### Crystals of space group R3m: elastic constant C33, formation energy and elastic constant C13

Calculations with PET-OMAD-S+D3(BJ) in UPET 0.3.1 gave the elastic constant C33, formation energy and elastic constant C13 of the 6 crystals of space group R3m listed here.

\begin{tabular}{lrrr}
\hline
crystal & C33 (GPa) & formation energy (eV/atom) & C13 (GPa) \\
\hline
Y2Sc2AlN5 & 408 & -1.88 & 94.16 \\
Al4InP5 & 156 & -0.42 & 48.46 \\
Al4SbAs3 & 129 & -0.25 & 37.86 \\
Ga7Sb2As5 & 128 & -0.19 & 34.04 \\
Al7Sb2As5 & 128 & -0.24 & 37.50 \\
In7Sb2As5 & 99 & -0.07 & 34.93 \\
\hline
\end{tabular}

Of the crystals listed, In7Sb2As5 had the highest formation energy, -0.07 eV/atom, and Y2Sc2AlN5 had the lowest formation energy, -1.88 eV/atom. Crystals with a higher formation energy tended to have a lower elastic constant C33.